Crystals of space group I-42m that contain nitrogen: volume per atom and band gap

For 13 crystals of space group I-42m that contain nitrogen, volume per atom and band gap were calculated with r2SCAN using VASP 6.6.1 and are tabulated below. Unlike the other columns, the mean atomic mass is taken from the formula.

```
crystal     volume per atom (Å³)  mean atomic mass (u)  band gap (eV)
YAlIn2N4                  14.647                  50.2           1.52
Al4AsPN2                  15.172                  30.2           0.00
Ga3InN4                   12.383                  47.5           1.36
Al4SiSN2                  15.067                  24.5           0.00
Ga4AsPN2                  15.979                  51.6           0.00
GaAl3N4                   10.657                  25.8           3.97
Al4CN2O                   10.773                  20.5           2.46
Al4CSN2                   12.579                  22.5           1.28
AlGaIn2N4                 13.100                  47.8           1.15
Ga4SbPN2                  17.158                  57.5           0.00
In4AsPN2                  20.786                  74.1           0.00
CsKY2Cd2N4                23.774                  63.1           0.47
Al4SeCN2                  13.118                  28.4           0.86
```

The mean band gap is 0.00 eV among the 4 crystals that contain phosphorus and 1.45 eV among the others. A larger volume per atom tends to go with a smaller band gap, with some exceptions.

The trend does not hold for CsKY2Cd2N4 and Al4AsPN2. CsKY2Cd2N4 has the larger volume per atom, 23.774 Å³ against 15.172 Å³, but its band gap is larger, 0.47 eV against 0.00 eV. Another exception: YAlIn2N4 exceeds Al4CSN2 in volume per atom (14.647 Å³ against 12.579 Å³), while its band gap of 1.52 eV is larger than the 1.28 eV of Al4CSN2.